Calculations with PBE in the unnamed plane-wave code provide the band gap and density of 15 crystals that contain caesium, which are given in the table below.

```
crystal,band gap (eV),density (g/cm³)
CsLaHf2O6 (Amm2),3.4,8.17
CsTlSnF6 (P3m1),5.0,4.86
Cs2Se (P6_3/mmc),1.8,4.37
Cs3TeF (Pm-3m),2.1,4.37
Cs2SnI6 (Fm-3m),0.3,4.36
Cs4NbBiI12 (R-3m),0.4,4.35
CsVAs2Te7 (C2),0.0,4.31
Cs2RbSn3I9 (P-3m1),0.5,4.14
Cs3La3Si2I4 (Cc),0.6,4.14
Cs2S (P6_3/mmc),2.1,4.12
Cs2HgPdCl6 (I4/mmm),1.3,4.05
CsLiCoF4 (P4/mmm),0.0,3.84
Cs2PdBr4 (P4/mmm),1.4,3.66
Cs2HfCl6 (Fm-3m),4.2,3.50
Cs5LiS6 (Amm2),1.4,2.93
```

The band gap does not follow the density in any evident way here. The highest density is found for CsLaHf2O6 and the lowest for Cs5LiS6.